This table contains 9 crystals of the Cu3Au type. Their lattice parameter a and net spin moment per atom were not taken from experiment but calculated with PBEsol in VASP.

```
crystal  a (Å)  net moment per atom (μB)
Ce3Tl     4.71                      0.58
ErTl3     4.70                      0.62
TmAl3     4.18                      0.31
EuSi3     4.10                      0.00
GdRu3     3.99                      1.51
MnPd3     3.85                      1.10
FeIr3     3.77                      0.65
Mn3Ge     3.59                      1.25
Fe3Si     3.52                      1.51
```

Crystals with a larger net spin moment per atom tend to have a smaller lattice parameter a. An exception to this tendency is Ce3Tl: its net spin moment per atom is larger than that of EuSi3 (0.58 μB against 0.00 μB), yet its lattice parameter a is larger (4.71 Å against 4.10 Å). Likewise, a larger net spin moment per atom is obtained for GdRu3 than for FeIr3 (1.51 μB against 0.65 μB), while the lattice parameter a of GdRu3, at 3.99 Å, is larger than the 3.77 Å computed for FeIr3.